Calculated volume per atom, minimum optical phonon frequency, density and shear modulus of crystals that contain iron

Below are volume per atom, minimum optical phonon frequency, density and shear modulus for 8 crystals that contain iron. These are calculated values, obtained with EAM in LAMMPS.

| crystal | volume per atom (Å³) | min. optical phonon at Γ (cm⁻¹) | density (g/cm³) | shear modulus (GPa) |
|---|---|---|---|---|
| Fe3Co2 (C2/m) | 11.420 | 178 | 8.3 | 71.0 |
| Fe8Co7Ni (P4/mmm) | 11.392 | 56 | 8.4 | 64.8 |
| Fe2Co2Ni3 (I4mm) | 11.172 | 91 | 8.6 | 61.3 |
| Fe7Co4Ni3 (P4mm) | 11.442 | 62 | 8.3 | 56.3 |
| FeCo2Pd2 (R3m) | 12.887 | 64 | 10.0 | 55.7 |
| Fe3Ni7PdPt (Pmmm) | 11.657 | 84 | 10.4 | 53.5 |
| FeCo2Pd (P2/m) | 12.351 | 85 | 9.4 | 53.4 |
| FeCoPd (I4mm) | 12.620 | 145 | 9.7 | 45.0 |

In most cases, the crystal with the higher density has the lower shear modulus. Compare FeCo2Pd2 with FeCo2Pd. The density is 10.0 g/cm³ for FeCo2Pd2 and 9.4 g/cm³ for FeCo2Pd. The shear modulus is 55.7 GPa for FeCo2Pd2 and 53.4 GPa for FeCo2Pd, so FeCo2Pd2 has the higher shear modulus despite its higher density.